We calculated volume per atom and effective electron mass for 7 crystals of space group P-4m2 that contain antimony with r2SCAN, running the unnamed code. The values follow.

| crystal | volume per atom (Å³) | electron mass (mₑ) |
|---|---|---|
| ZrTiCo2Sb2 | 17.699 | 1.829 |
| Sc2PdPtSb2 | 21.315 | 0.827 |
| LuYNi2Sb2 | 20.626 | 0.719 |
| Al6BiSb5 | 29.899 | 0.346 |
| Al2SbAs | 26.045 | 0.185 |
| Al2GaInSb4 | 30.653 | 0.131 |
| AlGaIn2Sb4 | 32.052 | 0.034 |

Crystals with a larger effective electron mass mostly have a smaller volume per atom. An exception is Sc2PdPtSb2. Its effective electron mass, 0.827 mₑ, is larger than that of LuYNi2Sb2, 0.719 mₑ, but its volume per atom, 21.315 Å³, is larger than the 20.626 Å³ of LuYNi2Sb2. The largest effective electron mass is that of ZrTiCo2Sb2, at 1.829 mₑ, and the smallest is that of AlGaIn2Sb4, at 0.034 mₑ.